Computed maximum gap near the Fermi level, maximum atomic spin moment and substitution energy of selected point defects in crystals that contain oxygen

The maximum gap near the Fermi level, maximum atomic spin moment and substitution energy in this table were calculated for 8 point defects in crystals that contain oxygen with PBE. The calculations were run in Quantum ESPRESSO.

| crystal | crystal structure | defect | max. gap near the Fermi level (eV) | max. spin moment of an atom (μB) | substitution energy (eV) |
|---|---|---|---|---|---|
| Si2SnO6 | C2 | Al-doped, cell of 36 atoms | 3.208 | 0.121 | −2.0 |
| Si3GeO8 | P1 | Al-doped, cell of 24 atoms | 4.572 | 0.171 | 2.4 |
| HfTiO4 | I-4m2 | V-doped, cell of 30 atoms | 1.415 | 0.709 | 2.6 |
| LiO | P6_3/mmc | P-doped, cell of 32 atoms | 0.537 | 0.126 | 3.3 |
| Zn2SiO4 | I-42d | Au-doped, cell of 28 atoms | 1.481 | 0.331 | 4.6 |
| AlIn3O6 | R3 | Hg-doped, cell of 40 atoms | 1.198 | 0.117 | 4.6 |
| Mg2Al3GaO8 | C2/m | Na-doped, cell of 28 atoms | 3.370 | 0.190 | 4.9 |
| AlGa3O6 | R3 | Cd-doped, cell of 40 atoms | 2.314 | 0.096 | 7.2 |

The maximum atomic spin moment ranges from 0.096 μB for Cd-doped AlGa3O6 to 0.709 μB for V-doped HfTiO4. For the crystals listed, the substitution energy and the maximum atomic spin moment appear to be unrelated in any clear way.